The following values of Fermi velocity, density of states near the Fermi level and mean nearest-neighbour distance were calculated for 10 crystals that contain iridium with revTPSS, using VASP 6.6.1.

```
crystal                mean Fermi velocity (×10⁵ m/s)  DOS within 0.2 eV of the Fermi level (states/eV per atom)  mean nearest-neighbour distance (Å)
PtIr (R-3m)                                       5.0                                                       1.29                                 2.73
Al2RhIr (P4/mmm)                                  4.5                                                       0.27                                 2.58
LiGa2Ir (Heusler)                                 8.4                                                       0.37                                 2.60
PtIr (Cmmm)                                       5.7                                                       1.16                                 2.67
PtIrW2 (Pmm2)                                     5.5                                                       0.46                                 2.72
AlGaIr2 (P4/mmm)                                  3.6                                                       0.36                                 2.60
PtIrSi (half-Heusler)                            10.9                                                       0.28                                 2.43
AgIrW2 (Pmm2)                                     4.0                                                       0.65                                 2.75
PtIr (CsCl type)                                  3.7                                                       1.48                                 2.68
IrRu (P4/nmm)                                     6.5                                                       0.87                                 2.68
```

In most cases, a larger mean nearest-neighbour distance goes with a higher density of states near the Fermi level. The tendency does not hold for AgIrW2 and PtIr (CsCl type). The mean nearest-neighbour distance of AgIrW2 is larger, 2.75 Å against 2.68 Å, but its density of states near the Fermi level, 0.65 states/eV per atom, is lower than that of PtIr (CsCl type), 1.48 states/eV per atom.